Below are 10 crystals that contain lithium. For each, volume per atom and band gap were calculated with PBEsol, using VASP.

| crystal | structure | volume per atom (Å³) | band gap (eV) |
|---|---|---|---|
| LiAg2As | Heusler | 16.202 | 0.00 |
| Li4NbO4 | I4/m | 10.544 | 0.00 |
| LiAl2Ir | Heusler | 13.463 | 0.00 |
| LiYInP2 | Pmmm | 18.594 | 0.00 |
| Li2TaNbSe6 | P4/m | 22.325 | 0.00 |
| Li2HgPb | P6_3/mmc | 22.851 | 0.00 |
| Li4Sc2BiSbS8 | P-1 | 18.842 | 1.09 |
| LiCuAgSe2 | C2/m | 20.975 | 0.00 |
| LiMg14MnO16 | P4/mmm | 9.285 | 0.00 |
| LiSn2As2 | R-3m | 22.813 | 0.00 |

The band gap and the volume per atom show no clear relation in this table. The volume per atom is largest for Li2HgPb (22.851 Å³) and smallest for LiMg14MnO16 (9.285 Å³).

Some of these crystals exist only on paper. Calculations of this kind cannot tell which ones can be made.